None of the values below were measured. The mean nearest-neighbour distance and Debye temperature of these 12 crystals that contain lead were calculated with optB88-vdW in CP2K.

\begin{tabular}{lrr}
\hline
crystal & mean nearest-neighbour distance (Å) & elastic Debye temperature (K) \\
\hline
YPb3 (Cu3Au type) & 3.4922 & 91 \\
HgPbTe2 (R-3m) & 3.1794 & 125 \\
SnPbO3 (cubic perovskite) & 2.2445 & 415 \\
CdPb3Se4 (Pm-3m) & 3.0867 & 198 \\
CdPbAs2 (I-42d) & 2.7178 & 174 \\
SnPb3Te4 (Pm-3m) & 3.2983 & 180 \\
CdPbSe2 (P4/mmm) & 3.0195 & 205 \\
HfPbO3 (cubic perovskite) & 2.2391 & 416 \\
PbZrO3 (cubic perovskite) & 2.2668 & 439 \\
PbTiO3 (cubic perovskite) & 2.1496 & 491 \\
Cd3PbSe4 (Pm-3m) & 2.9524 & 223 \\
PbSe (rock salt) & 3.1414 & 197 \\
\hline
\end{tabular}

Looking at Debye temperature alone, PbTiO3 leads with 491 K, and YPb3 trails with 91 K. Where the Debye temperature is higher, the mean nearest-neighbour distance is mostly smaller. The tendency has exceptions, among them CdPb3Se4 and CdPbAs2. Although the Debye temperature of CdPb3Se4 is higher, at 198 K against 174 K, its mean nearest-neighbour distance is larger: 3.0867 Å against 2.7178 Å. For Debye temperature, the 4 crystals that contain oxygen average 440 K, against 174 K for the others.